Crystals of space group R3: minimum direct gaps

The entries in the table are the minimum direct gaps of 14 crystals of space group R3, computed with HSE06 in VASP. The geometries entering these calculations come from an earlier relaxation with PBE. Unlike the other columns, the mean atomic mass needs no calculation. It is fixed by the formula alone.

| crystal | mean atomic mass (u) | minimum direct gap (eV) |
|---|---|---|
| AlIn6Sb7 | 112.02 | 0.353 |
| Li2PbTeO6 | 44.47 | 2.232 |
| Li2GeTeO6 | 31.01 | 3.225 |
| CaSc2ZrO6 | 31.72 | 6.139 |
| ScAl3O6 | 22.19 | 7.084 |
| AlBi3O6 | 74.99 | 3.561 |
| MgZnSn2O6 | 42.31 | 3.684 |
| CaSc2HfO6 | 40.45 | 6.340 |
| Li2SnTeO6 | 35.62 | 3.241 |
| TiCu2WO6 | 45.48 | 1.448 |
| CaSc2SnO6 | 34.47 | 5.093 |
| Li2NbSbO6 | 32.45 | 4.467 |
| Al2GaInO6 | 33.45 | 4.805 |
| Al6SbAs4P | 51.19 | 2.229 |

The minimum direct gap ranges from 0.353 eV for AlIn6Sb7 to 7.084 eV for ScAl3O6. The mean atomic mass and the minimum direct gap run roughly against each other: a higher mean atomic mass usually comes with a smaller minimum direct gap. CaSc2HfO6 and Li2GeTeO6 go against this trend. CaSc2HfO6 has the higher mean atomic mass of the two (40.45 u against 31.01 u), yet its minimum direct gap, 6.340 eV, is larger than that of Li2GeTeO6, 3.225 eV. One more exception involves AlBi3O6 and Li2PbTeO6. If we compare the two, the mean atomic mass of AlBi3O6 is higher, 74.99 u against 44.47 u. Its minimum direct gap, however, is larger: 3.561 eV for AlBi3O6 and 2.232 eV for Li2PbTeO6. Down one group of the periodic table, the minimum direct gap changes direction along the way: Li2GeTeO6 3.225 eV, Li2SnTeO6 3.241 eV, Li2PbTeO6 2.232 eV.